**The surface energy and mean nearest-neighbour distance of films that contain iron**

The table lists 14 films that contain iron with their surface energy and mean nearest-neighbour distance. All values were calculated with EAM in LAMMPS.

<table>
<tr><th>crystal</th><th>crystal structure</th><th>film</th><th>surface energy (J/m²)</th><th>mean nearest-neighbour distance (Å)</th></tr>
<tr><td>FeCo2Pt(010)</td><td>C2/m</td><td>5.2 Å</td><td>2.562</td><td>2.4738</td></tr>
<tr><td>FeCoNiPt(110)</td><td>Pmm2</td><td>6.3 Å</td><td>2.216</td><td>2.4848</td></tr>
<tr><td>FeCoNi(11-20)</td><td>P3m1</td><td>3.7 Å</td><td>2.055</td><td>2.4448</td></tr>
<tr><td>FeCo2Ni(100)</td><td>I-4m2</td><td>5.2 Å</td><td>1.909</td><td>2.4807</td></tr>
<tr><td>FeNi(110)</td><td>P4/nmm</td><td>3.5 Å</td><td>1.856</td><td>2.4276</td></tr>
<tr><td>FeCoPd(110)</td><td>I4mm</td><td>7.8 Å</td><td>1.795</td><td>2.4914</td></tr>
<tr><td>TiFe3Co2(100)</td><td>Cmmm</td><td>6.0 Å</td><td>1.760</td><td>2.4674</td></tr>
<tr><td>FeCo(110)</td><td>CsCl type</td><td>11.9 Å</td><td>1.754</td><td>2.4372</td></tr>
<tr><td>FeNi2(001)</td><td>P2/m</td><td>6.0 Å</td><td>1.722</td><td>2.4410</td></tr>
<tr><td>FeNiPd(010)</td><td>Imm2</td><td>8.8 Å</td><td>1.710</td><td>2.5501</td></tr>
<tr><td>Fe3Co2Pd(100)</td><td>Cmmm</td><td>4.0 Å</td><td>1.668</td><td>2.4499</td></tr>
<tr><td>Fe4Co(001)</td><td>I4/mmm</td><td>7.0 Å</td><td>1.659</td><td>2.4588</td></tr>
<tr><td>Fe3Co(010)</td><td>Cmmm</td><td>6.0 Å</td><td>1.605</td><td>2.4460</td></tr>
<tr><td>Fe2CoAu(110)</td><td>Pmmm</td><td>8.5 Å</td><td>1.430</td><td>2.5183</td></tr>
</table>

No clear link between the surface energy and the mean nearest-neighbour distance appears in these results. The surface energy ranges from 1.430 J/m² for Fe2CoAu(110) to 2.562 J/m² for FeCo2Pt(010).